The table below lists the change in volume per atom and distance to the site's neighbours of 14 point defects in crystals that contain palladium, which I calculated with r2SCAN in VASP 6.6.1.

```
crystal     crystal structure                                                                defect  change in volume (%)  mean distance to neighbours (Å)
Mg2Pd3Si                 R-3m                                            Bi-doped, cell of 24 atoms                   4.9                             2.70
TiPdGe                  P-62m                                            Sb-doped, cell of 27 atoms                   2.1                             2.70
Li2ZnPd4Sn               R-3m                                            In-doped, cell of 32 atoms                   1.8                             2.73
Al3Pd2                  P-3m1                                            Cd-doped, cell of 30 atoms                   1.6                             2.67
Y3Pd4                     R-3                                                              12.5% Au                   1.1                             2.99
PdPtSi           half-Heusler                                            Ag-doped, cell of 24 atoms                   1.0                             2.53
Hf2Pd                  I4/mmm                                                                10% Zr                   0.5                             3.15
CdPd5Se                P4/mmm                                                                 5% Pt                   0.0                             2.81
AuPd                     R-3m  Pt-doped, +0.8% biaxial strain in the (0001) plane, cell of 32 atoms                   0.0                             2.84
Cu4Pd                  P4_2/m                                            Li-doped, cell of 40 atoms                   0.0                             2.61
PdIrGe                 P4/nmm                                            Al-doped, cell of 24 atoms                   0.0                             2.49
LiPd2Sn               Heusler                                            Cu-doped, cell of 32 atoms                  -0.3                             2.68
Ni2Pd4Ge3                Amm2                                                              6.25% Li                  -0.6                             2.54
Pd                        fcc                                                               3.7% Cu                  -1.0                             2.73
```

Hf2Pd with 10% Zr has the largest distance to the site's neighbours in the table, 3.15 Å, and Al-doped PdIrGe has the smallest distance to the site's neighbours, 2.49 Å. Set side by side, the distances to the site's neighbours and changes in volume per atom of these crystals show no clear pattern.